The table gives calculated values of the volume per atom and density of states near the Fermi level for 15 crystals of space group C2/m. The calculations were done in the unnamed code with PBE.

| crystal | volume per atom (Å³) | DOS within 0.2 eV of the Fermi level (states/eV per atom) |
|---|---|---|
| Nb4VN5 | 10.448 | 0.516 |
| Ta4NbC5 | 11.224 | 0.330 |
| Hf4CdPt | 20.715 | 0.606 |
| TiW2 | 16.112 | 0.911 |
| Ta3S4 | 17.508 | 0.422 |
| Bi3Sb4I3 | 37.895 | 0.618 |
| Ga4Ni3 | 14.803 | 0.475 |
| AlIn6 | 26.087 | 0.455 |
| Bi3Sb4Br3 | 35.056 | 0.537 |
| Bi3Sb4Cl3 | 33.510 | 0.430 |
| BaSrPd4As4 | 21.061 | 0.452 |
| BaSrPd4Bi4 | 27.260 | 0.523 |
| ZrVCr4C4 | 10.523 | 0.820 |
| Nb4W2C3 | 13.599 | 0.421 |
| Si3C | 15.687 | 0.166 |

- The highest density of states near the Fermi level is found for TiW2 and the lowest for Si3C, with values of 0.911 states/eV per atom and 0.166 states/eV per atom.
- Comparing the density of states near the Fermi level with the volume per atom does not show a clear pattern in this table.
- Ta3S4 and Bi3Sb4Cl3 have nearly the same density of states near the Fermi level (0.422 states/eV per atom and 0.430 states/eV per atom), but their volume per atom is clearly different, 17.508 Å³ for Ta3S4 and 33.510 Å³ for Bi3Sb4Cl3.